### Band gap and density of crystals that contain lead

For 16 crystals that contain lead, the band gap and density were calculated with PBE+D3(BJ). The program used was GPAW. The table below shows the results.

```
crystal        structure  band gap (eV)  density (g/cm³)
PbO               Pmn2_1            1.7             9.73
NaPb3         Cu3Au type            0.0             9.37
HgPbTeSe          P6_3mc            0.5             7.28
KPb2         cubic Laves            0.0             7.22
GePbAs2               Cm            0.0             7.06
SiPbN2F2            Cmmm            0.0             7.03
ZrPbI2O2            P4mm            1.0             6.98
ZrPbPBr           Pmn2_1            0.0             6.91
ZrPbBr2O2           P4mm            1.9             6.66
VPbSe3S             P3m1            0.0             6.60
CdPbTeSe             R3m            0.8             6.28
CdPbSe2            P-6m2            0.0             5.93
Li2PbPN           P4/mmm            0.0             5.92
SnPbI6                R3            0.6             5.53
SrPbAsBr            Pmm2            0.3             4.42
SiSnPb2Cl12           C2            2.4             3.38
```

Of all crystals in the table, PbO has the highest density and SiSnPb2Cl12 the lowest. In this table, the density and the band gap show no clear relation.